Below are the outward shift of the neighbours, maximum shift of a host atom and defect formation energy of 9 point defects in crystals that contain hafnium, each obtained from a MACE-MPA-0 calculation in MACE.

```
crystal,crystal structure,defect,mean outward shift of neighbours (Å),max. shift of a host atom (Å),defect formation energy (eV)
HfSnO4,Cmmm,"Sn vacancy, +1.6% biaxial strain in the (100) plane, cell of 23 atoms",0.225,0.28,11.016
Zr2HfTiO8,Pm,"O vacancy (site 6 of 8), cell of 23 atoms",0.096,0.22,5.170
Zr2HfTiN2,Amm2,"Hf vacancy, cell of 23 atoms",0.111,0.18,2.959
Sr2HfTiO6,I4/m,"Ti-on-Hf antisite, cell of 40 atoms",-0.069,0.14,1.267
ZrHfTi2O8,P2,"Hf-on-Ti antisite (site 1 of 2), cell of 24 atoms",0.078,0.14,-1.139
Hf4C3N,Pm-3m,"Hf vacancy (next to 4 C and 2 N), cell of 31 atoms",0.093,0.11,6.415
HfTiCN,R3m,"Hf vacancy, cell of 27 atoms",0.087,0.10,5.194
HfSiS,P4/nmm,"S vacancy, −1% biaxial strain in the (001) plane, cell of 23 atoms",-0.015,0.06,3.524
ZrHfO4,Pc,"Zr-on-Hf antisite, cell of 24 atoms",0.022,0.03,0.619
```

Where the maximum shift of a host atom is larger, the outward shift of the neighbours is usually larger too. The Ti-on-Hf antisite in Sr2HfTiO6 has a larger maximum shift of a host atom than the Hf vacancy in HfTiCN (0.14 Å against 0.10 Å). Its outward shift of the neighbours is nevertheless smaller: -0.069 Å against 0.087 Å. The Zr-on-Hf antisite in ZrHfO4 sits at the bottom in maximum shift of a host atom with 0.03 Å. The Sn vacancy in HfSnO4 sits at the top with 0.28 Å. The defects considered are neutral, and atoms are exchanged with the pure elements.